Here we compare density, formation energy and mean nearest-neighbour distance for 10 crystals of two elements. The values come from calculations with SevenNet-0, run in SevenNet 0.13.0.

```json
[
  {"crystal": "CoSi2 (Cmce)", "density (g/cm³)": 5.02, "formation energy (eV/atom)": -0.42, "mean nearest-neighbour distance (Å)": 2.361},
  {"crystal": "VS (NiAs type)", "density (g/cm³)": 5.18, "formation energy (eV/atom)": -0.87, "mean nearest-neighbour distance (Å)": 2.385},
  {"crystal": "FeNi3 (Pmmm)", "density (g/cm³)": 8.81, "formation energy (eV/atom)": -0.04, "mean nearest-neighbour distance (Å)": 2.461},
  {"crystal": "CoMo2 (fluorite)", "density (g/cm³)": 8.85, "formation energy (eV/atom)": 0.51, "mean nearest-neighbour distance (Å)": 2.482},
  {"crystal": "Co3Ir (Cmc2_1)", "density (g/cm³)": 13.08, "formation energy (eV/atom)": 0.04, "mean nearest-neighbour distance (Å)": 2.488},
  {"crystal": "NiW2 (fluorite)", "density (g/cm³)": 14.90, "formation energy (eV/atom)": 0.54, "mean nearest-neighbour distance (Å)": 2.490},
  {"crystal": "Ta2Se5 (Cmmm)", "density (g/cm³)": 6.10, "formation energy (eV/atom)": -0.46, "mean nearest-neighbour distance (Å)": 2.509},
  {"crystal": "PbF2 (fluorite)", "density (g/cm³)": 7.54, "formation energy (eV/atom)": -2.37, "mean nearest-neighbour distance (Å)": 2.599},
  {"crystal": "Mo3Sn (P6_3/mmc)", "density (g/cm³)": 9.84, "formation energy (eV/atom)": 0.03, "mean nearest-neighbour distance (Å)": 2.746},
  {"crystal": "La5Sn3 (P6_3/mcm)", "density (g/cm³)": 6.32, "formation energy (eV/atom)": -0.72, "mean nearest-neighbour distance (Å)": 3.304}
]
```

As a rule, a higher formation energy goes with a higher density. Some crystals may not follow it. Take CoSi2 and PbF2. CoSi2 has the higher formation energy, −0.42 eV/atom against −2.37 eV/atom. But its density is lower, 5.02 g/cm³ against 7.54 g/cm³. NiW2 has the highest formation energy in the table, at 0.54 eV/atom. PbF2 has the lowest formation energy, at −2.37 eV/atom.